## Debye temperature, Young's modulus, maximum zone-centre phonon frequency without LO shift and formation energy across crystals of three elements

In this section we look at 10 crystals of three elements, whose Debye temperature, Young's modulus, maximum zone-centre phonon frequency without LO shift and formation energy were calculated with revPBE in SIESTA 5.4.2 and are given in the table below.

<table>
<tr><th>crystal</th><th>elastic Debye temperature (K)</th><th>Young's modulus (GPa)</th><th>max. phonon at Γ, no LO shift (cm⁻¹)</th><th>formation energy (eV/atom)</th></tr>
<tr><td>Co2NiS4 (C2/m)</td><td>407.3</td><td>115</td><td>370</td><td>-0.2734</td></tr>
<tr><td>CdPbTe2 (R-3m)</td><td>162.2</td><td>46</td><td>113</td><td>-0.3624</td></tr>
<tr><td>InAlN2 (P-4m2)</td><td>515.6</td><td>184</td><td>607</td><td>-0.5701</td></tr>
<tr><td>Pb2SeS (P3m1)</td><td>170.9</td><td>46</td><td>189</td><td>-0.5866</td></tr>
<tr><td>SnCO4 (I-4)</td><td>308.1</td><td>51</td><td>932</td><td>-1.0067</td></tr>
<tr><td>TiMoN2 (P-3m1)</td><td>823.8</td><td>505</td><td>581</td><td>-1.0345</td></tr>
<tr><td>YAlN2 (P3m1)</td><td>449.7</td><td>119</td><td>689</td><td>-1.2769</td></tr>
<tr><td>Zr4HfN5 (I4/m)</td><td>595.7</td><td>358</td><td>486</td><td>-1.8235</td></tr>
<tr><td>ScGaO3 (R32)</td><td>587.1</td><td>196</td><td>617</td><td>-2.5054</td></tr>
<tr><td>CsNaF2 (R-3m)</td><td>219.4</td><td>33</td><td>253</td><td>-2.7613</td></tr>
</table>

On the whole, crystals with a higher Debye temperature also tend to have a higher Young's modulus, although the trend is not without exceptions. Looking closely, CsNaF2 and CdPbTe2 do not fit the pattern. The Debye temperature is 219.4 K for CsNaF2 and 162.2 K for CdPbTe2, while the Young's modulus is 33 GPa for CsNaF2 and 46 GPa for CdPbTe2, so the Young's modulus of CsNaF2 is lower. In the table, TiMoN2 has the highest Debye temperature and CdPbTe2 the lowest, with values of 823.8 K and 162.2 K respectively.